Listed here are 7 point defects in crystals that contain nitrogen with their defect formation energy, density of states near the Fermi level and outward shift of the neighbours, calculated at the LDA level using VASP.

```
crystal  crystal structure                                                                  defect  defect formation energy (eV)  DOS within 0.4 eV of the Fermi level (states/eV per atom)  mean outward shift of neighbours (Å)
NbW2CN2              P-6m2                                             N vacancy, cell of 23 atoms                           3.9                                                      0.327                                   0.0
Nb3CN2                 R32                                             C vacancy, cell of 23 atoms                           1.9                                                      0.323                                   0.0
HfNbN2               P-3m1                              N vacancy (next to 6 Hf), cell of 31 atoms                           4.4                                                      0.301                                   0.0
MoN                 P6_3mc                               N vacancy (site 2 of 2), cell of 31 atoms                           0.8                                                      0.434                                   0.0
WMoN2                 Pmm2                                            Mo vacancy, cell of 31 atoms                          -0.9                                                      0.435                                   0.0
ZrTiN               Pmn2_1                                            Zr vacancy, cell of 23 atoms                           3.9                                                      0.670                                   0.0
Ti2CN                 R-3m  Ti vacancy, +1.5% biaxial strain in the (0001) plane, cell of 27 atoms                           6.5                                                      0.220                                   0.1
```

Crystals with a higher defect formation energy mostly have a lower density of states near the Fermi level. The tendency does not hold for the Zr vacancy in ZrTiN and the N vacancy in MoN. The defect formation energy is 3.9 eV for the Zr vacancy in ZrTiN and 0.8 eV for the N vacancy in MoN, so it is higher for the Zr vacancy in ZrTiN, whereas the density of states near the Fermi level of the Zr vacancy in ZrTiN (0.670 states/eV per atom) is higher than that of the N vacancy in MoN (0.434 states/eV per atom). The density of states near the Fermi level is highest for the Zr vacancy in ZrTiN and lowest for the Ti vacancy in Ti2CN, with values of 0.670 states/eV per atom and 0.220 states/eV per atom.

I treat the defects as neutral and give their energies for exchange of atoms with the pure elements.